The following 11 point defects in crystals that contain sulfur were calculated with HSE06+D3(BJ), using the unnamed code. For each crystal the table shows the maximum gap near the Fermi level and change in volume per atom.

| crystal | crystal structure | defect | max. gap near the Fermi level (eV) | change in volume (%) |
|---|---|---|---|---|
| GeS2 | P4_2/nmc | Br-doped, cell of 24 atoms | 1.6 | 3.18 |
| S | P3_221 | Li-doped, cell of 27 atoms | 1.3 | -1.79 |
| TiS2 | CdI2 type | 12.5% Br | 0.4 | 1.09 |
| Bi2S2O | Cmme | Te-doped, cell of 30 atoms | 1.1 | 2.86 |
| HfS2 | CdI2 type | Se-doped, cell of 27 atoms | 1.5 | 0.76 |
| Hf2PtS6 | P-3m1 | I-doped, cell of 36 atoms | 0.9 | 1.73 |
| SnS2 | R-3m | Be-doped, cell of 36 atoms | 1.9 | -0.30 |
| Zn2In2S5 | R3m | Cd-doped, cell of 36 atoms | 1.2 | 1.06 |
| NbS3 | P-1 | Zr-doped, cell of 32 atoms | 0.3 | -0.67 |
| HfS3 | P2_1/m | Si-doped, cell of 32 atoms | 0.7 | 0.51 |
| SiS2 | P2_1/c | Ge-doped, cell of 36 atoms | 3.9 | 0.50 |

Looking at the maximum gap near the Fermi level column, the largest value is 3.9 eV for Ge-doped SiS2 and the smallest is 0.3 eV for Zr-doped NbS3. For this set of crystals, the maximum gap near the Fermi level does not follow the change in volume per atom in any obvious way.